The following table reports calculated values of the mean nearest-neighbour distance and formation energy for 17 crystals that contain germanium, obtained at the rev-vdW-DF2 level in VASP. The mean atomic mass given in the table is not a calculated result but follows directly from the chemical formula.

| crystal | mean nearest-neighbour distance (Å) | mean atomic mass (u) | formation energy (eV/atom) |
|---|---|---|---|
| GeH2 (P2_12_12_1) | 1.67 | 24.88 | 0.34 |
| Si4GeC3 (P6_3mc) | 1.96 | 27.63 | 0.03 |
| Mg2ZnGe3O6 (Pm) | 1.94 | 35.66 | −1.70 |
| Sc2Ge2SeS4 (P3m1) | 2.63 | 49.15 | −1.20 |
| GeSnC2 (P3m1) | 2.03 | 53.84 | 0.94 |
| VGeSnC (P3m1) | 2.20 | 63.57 | 0.37 |
| Al2CuGeSe5 (P3m1) | 2.56 | 65.00 | −0.51 |
| GeAs2Se5C (P3m1) | 2.60 | 69.93 | 0.37 |
| AlGe2SbSe5 (P3m1) | 2.71 | 76.54 | −0.40 |
| VGe2Sb (P3m1) | 2.58 | 79.49 | 0.30 |
| Ge3SnTe2S2 (Pm) | 2.55 | 81.99 | −0.25 |
| GeSnSe2 (P4/nmm) | 2.80 | 87.32 | −0.17 |
| ScGe2BiSe5 (R3m) | 2.70 | 88.23 | −0.66 |
| GeTe (Ibam) | 2.78 | 100.11 | 0.07 |
| GePb3C2 (P6_3mc) | 2.39 | 119.71 | 1.19 |
| GeSn3Te8 (P2/m) | 3.01 | 120.80 | −0.09 |
| Lu2Au2GeSn (P3m1) | 2.79 | 155.87 | −0.74 |

The data suggest that the mean atomic mass is generally higher in crystals whose mean nearest-neighbour distance is larger. A counterexample is provided by AlGe2SbSe5, whose mean nearest-neighbour distance is larger than that of GePb3C2 (2.71 Å against 2.39 Å) while its mean atomic mass is lower (76.54 u against 119.71 u).